### Computed band gap and ionisation energy in films with (010) faces

The table below lists the band gap and ionisation energy of 13 films with (010) faces, all calculated with HSE06 in VASP. The structures used here had previously been relaxed with PBEsol.

| crystal | crystal structure | film | band gap (eV) | ionisation energy (eV) |
|---|---|---|---|---|
| Si2N2O(010) | Cmc2_1 | 11.0 Å | 4.61 | 7.521 |
| HfTiO4(010) | Pc | 9.4 Å | 4.61 | 8.692 |
| AlIn2SbAs2(010) | Imm2 | 4.3 Å | 1.68 | 5.131 |
| HfO2(010) | P2_1/c | 10.3 Å | 2.93 | 4.597 |
| Al6Sb3As2P(010) | Cm | 18.7 Å | 1.06 | 5.226 |
| Al2In2PN3(010) | Cm | 7.0 Å | 2.07 | 6.032 |
| Sc2GeTe3Se(010) | Imm2 | 8.7 Å | 0.87 | 4.712 |
| AlBN2(010) | Pmc2_1 | 20.1 Å | 3.13 | 6.005 |
| ZrHfO4(010) | P2_1/m | 7.1 Å | 5.11 | 6.857 |
| TiO2(010) | Pnma | 5.6 Å | 5.09 | 8.928 |
| CsPbBr3(010) | Pnma | 9.1 Å | 4.11 | 6.528 |
| Ga10Hg5Te4Se6(010) | – | 9 Å, Te at the surface | 1.18 | 5.015 |
| SnS(010) | Pnma | 4.0 Å | 1.83 | 5.552 |

Of all entries, ZrHfO4(010) shows the largest band gap and Sc2GeTe3Se(010) the smallest. On the whole, the ionisation energy is higher where the band gap is larger, although the trend is not strict. Not every pair follows this pattern. Although HfO2(010) has a larger band gap than Al6Sb3As2P(010), 2.93 eV versus 1.06 eV, its ionisation energy of 4.597 eV is lower than that of Al6Sb3As2P(010), which is 5.226 eV. The comparison of ZrHfO4(010) with HfTiO4(010) gives a further case of this kind. With a band gap of 5.11 eV, ZrHfO4(010) lies above HfTiO4(010) at 4.61 eV, and still its ionisation energy (6.857 eV) is lower than that of HfTiO4(010) (8.692 eV). A similar band gap does not guarantee a similar ionisation energy. For ZrHfO4(010) and TiO2(010), the band gaps are 5.11 eV and 5.09 eV, while the ionisation energies are 6.857 eV and 8.928 eV. For the 5 entries that contain oxygen, the mean band gap comes to 4.47 eV. The other entries average 1.99 eV.